Computed minimum direct gap and mean nearest-neighbour distance of crystals that contain carbon

Below are the minimum direct gap and mean nearest-neighbour distance of 15 crystals that contain carbon. These were computed, not measured. We used AM05 as run in SIESTA. The mean atomic mass came from the formula alone, not from the calculations.

| crystal | structure | minimum direct gap (eV) | mean nearest-neighbour distance (Å) | mean atomic mass (u) |
|---|---|---|---|---|
| Li6SeC | R-3m | 0.6 | 2.226 | 16.6 |
| ZrC | P6_3mc | 0.7 | 2.176 | 51.6 |
| LiC | Immm | 3.2 | 1.743 | 9.5 |
| Li2CN2 | I4/mmm | 3.9 | 1.594 | 10.8 |
| Al4C3 | R-3m | 1.8 | 1.974 | 20.6 |
| Si3PbC4 | P3m1 | 1.4 | 1.926 | 42.4 |
| CdCN2 | R-3m | 2.6 | 1.532 | 38.1 |
| KLaC2O6 | Cm | 4.1 | 1.552 | 29.8 |
| Ge2CO6 | C222 | 3.1 | 1.557 | 28.1 |
| Y3CCl5 | P-62m | 0.9 | 2.675 | 50.7 |
| Y3CF5 | P-62m | 1.2 | 2.269 | 41.5 |
| SnC | P6_3mc | 1.0 | 2.194 | 65.4 |
| Li2CO3 | P6_3/mcm | 4.1 | 1.584 | 12.3 |
| CO2 | P6_222 | 6.1 | 1.396 | 14.7 |
| SiC | R-3m | 1.8 | 1.759 | 20.0 |

The minimum direct gap ranged from 0.6 eV for Li6SeC to 6.1 eV for CO2. A larger minimum direct gap generally went with a smaller mean nearest-neighbour distance. This was a tendency, not a strict rule.

Li2CN2 went against this. Its minimum direct gap was larger than that of CdCN2 (3.9 eV against 2.6 eV). Yet its mean nearest-neighbour distance was larger: 1.594 Å against 1.532 Å. The mean minimum direct gap was 4.3 eV for the 4 crystals that contain oxygen. It was 1.7 eV for all other crystals.